Calculated mean nearest-neighbour distance, elastic constant C44 and formation energy for crystals that contain manganese

The table lists mean nearest-neighbour distance, elastic constant C44 and formation energy for 11 crystals that contain manganese, calculated with PET-OMat-S in UPET 0.3.1. The mean atomic mass is not calculated but follows from the formula.

| crystal | mean nearest-neighbour distance (Å) | mean atomic mass (u) | C44 (GPa) | formation energy (eV/atom) |
|---|---|---|---|---|
| MnB (I4_1/amd) | 1.9862 | 32.9 | 183 | −0.523 |
| TiVMnRu (P4mm) | 2.5531 | 63.7 | 72 | −0.442 |
| Mn6PtOsN2 (P4/mmm) | 2.0791 | 74.3 | 75 | −0.282 |
| MnFe2Pt3 (P4/mmm) | 2.6945 | 125.3 | 95 | −0.269 |
| MnRh (CsCl type) | 2.6236 | 78.9 | 91 | −0.218 |
| ZrMnInAu (P4mm) | 2.9024 | 114.5 | 35 | −0.203 |
| Mn4Co3Pt (P4/mmm) | 2.5143 | 74.0 | 107 | −0.126 |
| MnFePd2 (I-4m2) | 2.6798 | 80.9 | 67 | −0.081 |
| Mn2Ni3Cu3 (P4mm) | 2.5192 | 59.6 | 98 | −0.043 |
| MnFe2Co (P4mm) | 2.4509 | 56.4 | 115 | 0.004 |
| Mn2GaAg4Sn (R-3m) | 2.7622 | 91.2 | 12 | 0.116 |

In most cases a crystal with a higher elastic constant C44 has a smaller mean nearest-neighbour distance. The trend does not hold for MnFe2Pt3 and TiVMnRu. MnFe2Pt3 has the higher elastic constant C44, 95 GPa against 72 GPa, but its mean nearest-neighbour distance is larger, 2.6945 Å against 2.5531 Å.